Calculations with PBE0@PBE in GPAW 26.7.0 gave the ionisation energy and band gap of the 15 films with (100) faces in this table. A separate method, r2SCAN, was used to relax the structures first.

```
crystal,crystal structure,film,ionisation energy (eV),band gap (eV)
BaCdAsF(100),P4/nmm,4.4 Å,4.4,2.1
SiGe(100),Ama2,"5.9 Å, H-capped",5.4,2.8
InI(100),Cmcm,9.5 Å,5.9,2.9
Al2GaInN4(100),I-4,9.0 Å,6.0,2.2
GaB2As3(100),Imm2,3.6 Å,6.1,2.9
Cd2TeSe(100),Pmn2_1,8.9 Å,6.5,2.9
BPS4(100),I-4,10.6 Å,6.5,3.9
Al2BAsP2(100),Imm2,3.7 Å,6.6,3.4
Ag3PS4(100),Pmn2_1,7.5 Å,6.9,3.9
LaLuO3(100),P2_1/m,11.9 Å,7.0,5.6
Zn5SeS4(100),Imm2,3.8 Å,7.2,4.6
HfO2(100),C2/m,18.9 Å,7.3,5.9
InHO2(100),Pmn2_1,5.0 Å,7.8,3.8
GeO2(100),rutile,8.9 Å,10.2,4.8
SiO2(100),P4_12_12,5.0 Å,10.3,8.5
```

As a tendency, the band gap is larger where the ionisation energy is higher. InHO2(100) breaks this tendency: its ionisation energy is higher than that of LaLuO3(100) (7.8 eV against 7.0 eV), yet its band gap is smaller (3.8 eV against 5.6 eV). Likewise, GeO2(100) has a higher ionisation energy than HfO2(100), 10.2 eV compared with 7.3 eV, and still its band gap is smaller, 4.8 eV compared with 5.9 eV. Averaged over the 5 crystals that contain oxygen, the band gap is 5.7 eV, against 3.2 eV for the others.